The table contains 10 films that contain germanium together with their electron affinity, minimum direct gap and ionisation energy, which were calculated with r2SCAN in the unnamed code. The atomic positions and cell shapes came from an earlier relaxation with PBE.

| crystal | crystal structure | film | electron affinity (eV) | minimum direct gap (eV) | ionisation energy (eV) |
|---|---|---|---|---|---|
| Ge2Sn2C(010) | Cm | 3.9 Å | 4.0 | 0.696 | 4.69 |
| Cu2GeSe3(100) | Imm2 | 4.0 Å | 4.2 | 0.759 | 4.94 |
| GeSn(001) | Pmma | 6.3 Å, H-capped | 4.3 | 0.821 | 5.10 |
| SiGe2Pb(010) | Cm | 4.2 Å | 4.3 | 0.855 | 4.81 |
| Si3GeSn2C4(11-20) | P3m1 | 3.4 Å | 3.8 | 1.067 | 4.87 |
| Si2GeC(11-20) | R3m | 3.4 Å | 4.3 | 1.100 | 5.01 |
| K2Au2GeSe4(001) | Fddd | 11.8 Å | 3.3 | 1.990 | 5.16 |
| Ge2Sn(11-20) | P-3m1 | 4.3 Å, H-capped | 3.3 | 2.063 | 5.11 |
| SiGe(10-10) | R-3m | 4.6 Å, H-capped | 3.0 | 2.265 | 5.27 |
| GeO2(110) | rutile | 6.3 Å | 6.2 | 2.274 | 8.48 |

Crystals with a higher ionisation energy tended to have a larger minimum direct gap as well. The trend was broken by Cu2GeSe3(100) and SiGe2Pb(010): although the ionisation energy of Cu2GeSe3(100) (4.94 eV) was higher than that of SiGe2Pb(010) (4.81 eV), its minimum direct gap (0.759 eV) was smaller than that of SiGe2Pb(010) (0.855 eV). Splitting the table into the 3 crystals that contain carbon and the rest gave a mean minimum direct gap of 0.954 eV for the first group and 1.575 eV for the second.